# Band gaps of crystals that contain magnesium

Calculations with PBE+D3(BJ) in GPAW gave the band gaps of 8 crystals that contain magnesium, which are collected in the table. Structural relaxation had been carried out earlier with PBEsol, not with the method of these calculations. The mean atomic mass in the table is not a result of the calculations. It follows directly from the chemical formula.

| crystal | structure | band gap (eV) | mean atomic mass (u) |
|---|---|---|---|
| Mg3P2 | Pn-3m | 1.1 | 27.0 |
| MgGeN2 | R3m | 0.3 | 31.2 |
| Mg3AsP | Cmme | 0.5 | 35.8 |
| MgZn4O5 | P3m1 | 1.0 | 36.6 |
| MgSnN2 | R3m | 0.0 | 42.8 |
| Mg10TlAs | Amm2 | 0.0 | 43.5 |
| MgAg2 | Cmcm | 0.0 | 80.0 |
| MgIn3 | Cmmm | 0.0 | 92.2 |

The data indicate that a smaller band gap is usually found alongside a higher mean atomic mass. MgZn4O5 and MgGeN2 do not follow the tendency. The mean atomic mass is 36.6 u for MgZn4O5 and 31.2 u for MgGeN2, so higher for MgZn4O5, while the band gap of MgZn4O5 (1.0 eV) is larger than that of MgGeN2 (0.3 eV).